The volume per atom, band gap and transverse speed of sound given here for 21 crystals of three elements are calculated values, obtained with r2SCAN+rVV10 in VASP. The mean atomic mass is not a result of the calculations but follows from the chemical formula.

| crystal | volume per atom (Å³) | band gap (eV) | mean atomic mass (u) | transverse speed of sound (km/s) |
|---|---|---|---|---|
| Nb6AuPt (Pm-3) | 17.6 | 0.0 | 118.7 | 2.76 |
| SrCrO3 (cubic perovskite) | 11.1 | 0.0 | 37.5 | 4.46 |
| HfSiC2 (P-4m2) | 13.0 | 0.0 | 57.6 | 2.54 |
| LaRh3B (Pm-3m) | 15.4 | 0.0 | 91.7 | 2.64 |
| Sn3Te2Se (P-3m1) | 30.1 | 0.0 | 115.1 | 2.22 |
| HfRh3B (Pm-3m) | 13.7 | 0.0 | 99.6 | 3.08 |
| GaIn3N4 (P-43m) | 14.4 | 0.3 | 58.8 | 3.03 |
| HfGeN2 (R-3m) | 12.6 | 0.3 | 69.8 | 3.42 |
| YScN2 (P4/mmm) | 13.1 | 0.4 | 40.5 | 5.30 |
| NbFeSb (half-Heusler) | 17.2 | 0.8 | 90.2 | 3.23 |
| TiSiC2 (P-4m2) | 11.7 | 0.8 | 25.0 | 4.44 |
| AlTlSe2 (I4/mcm) | 25.9 | 0.8 | 97.3 | 1.71 |
| SrMnO3 (cubic perovskite) | 10.9 | 0.8 | 38.1 | 4.71 |
| KMnBi (P4/nmm) | 30.6 | 0.9 | 101.0 | 1.64 |
| Ca3PN (Pm-3m) | 20.7 | 1.1 | 33.0 | 4.65 |
| RbNbO3 (cubic perovskite) | 13.1 | 1.9 | 45.3 | 4.77 |
| KNiF3 (cubic perovskite) | 12.7 | 2.4 | 31.0 | 3.37 |
| CsCdCl3 (cubic perovskite) | 28.5 | 2.5 | 70.3 | 2.12 |
| RbCdCl3 (cubic perovskite) | 27.8 | 2.5 | 60.8 | 2.15 |
| ZrSiO4 (I-4m2) | 11.4 | 3.8 | 30.6 | 3.76 |
| BPO4 (I-4) | 10.3 | 8.3 | 17.6 | 4.83 |

As a rule, crystals whose volume per atom is larger have a lower transverse speed of sound. One departure is seen for Ca3PN, whose volume per atom of 20.7 Å³ is larger than the 13.0 Å³ of HfSiC2, while its transverse speed of sound of 4.65 km/s is higher than the 2.54 km/s of HfSiC2. YScN2 and ZrSiO4 constitute a further case that runs counter to the tendency. The volume per atom is larger for YScN2, at 13.1 Å³ versus 11.4 Å³, whereas the transverse speed of sound is higher for YScN2 (5.30 km/s) than for ZrSiO4 (3.76 km/s). Values of transverse speed of sound extend from 1.64 km/s, calculated for KMnBi, up to 5.30 km/s, calculated for YScN2. The mean transverse speed of sound is 4.51 km/s among the 5 crystals that contain oxygen and 3.02 km/s among the others.